# Calculated band gap and effective electron mass of crystals that contain silicon

r2SCAN calculations in the unnamed code give the band gap and effective electron mass shown below for 8 crystals that contain silicon. Prior to these runs, each structure was relaxed with PBEsol. Unlike the other columns, the mean atomic mass follows from the formula alone. Whether every one of these crystals can be made is not shown by such calculations. Some exist only on paper.

| crystal | structure | band gap (eV) | electron mass (mₑ) | mean atomic mass (u) |
|---|---|---|---|---|
| SiGe | R3m | 0.674 | 0.273 | 50 |
| SiSn3O8 | C2 | 1.939 | 0.305 | 43 |
| Si2GeSn3N8 | Pm | 1.765 | 0.255 | 43 |
| In2SiGeO7 | Cm | 3.165 | 0.318 | 40 |
| Si2Ge3SnN8 | C2 | 2.401 | 0.281 | 36 |
| LuScSi2O7 | C2 | 5.332 | 2.143 | 35 |
| Zr3Si3N8 | P-6 | 2.524 | 0.477 | 34 |
| Si4GeSnN8 | Pm | 3.256 | 0.424 | 30 |

- A larger effective electron mass mostly goes with a larger band gap.
- This does not hold for SiGe and Si2GeSn3N8. Although SiGe has the larger effective electron mass (0.273 mₑ against 0.255 mₑ), its band gap of 0.674 eV is smaller than the 1.765 eV of Si2GeSn3N8.
- Mean band gap: 3.479 eV for the 3 crystals that contain oxygen, 2.124 eV for the others.